The table lists the mean nearest-neighbour distance and density of 12 crystals of space group P2_1/m. The values were calculated with PET-OMat-S+D3(BJ) in UPET 0.3.1. The mean atomic mass comes from the formula alone, not from the calculations.

```
crystal	mean atomic mass (u)	mean nearest-neighbour distance (Å)	density (g/cm³)
ZrHfSe4	97.60	2.67	6.667
SnSeS	76.58	2.63	5.223
SbAsS2I2	85.77	2.61	5.104
Sn2SeS3	68.76	2.61	4.836
Sb4SeS5	72.63	2.56	5.042
ZrHfS4	66.33	2.54	5.082
YP5	40.63	2.29	3.483
LaLuO3	72.38	2.23	8.445
P4S5	31.58	2.12	2.378
ZrHfO4	55.62	2.06	8.273
BeGa2O4	30.35	1.74	4.394
SiH9C3Cl	7.76	1.23	1.188
```

ZrHfSe4 has the largest mean nearest-neighbour distance in the table (2.67 Å). The smallest belongs to SiH9C3Cl (1.23 Å). The table shows a tendency. The larger the mean nearest-neighbour distance, the higher the mean atomic mass, in most cases. Compare ZrHfS4 and LaLuO3. The mean nearest-neighbour distance is 2.54 Å for ZrHfS4 and 2.23 Å for LaLuO3. The mean atomic mass is 66.33 u for ZrHfS4 and 72.38 u for LaLuO3. So ZrHfS4 has the larger mean nearest-neighbour distance but the lower mean atomic mass.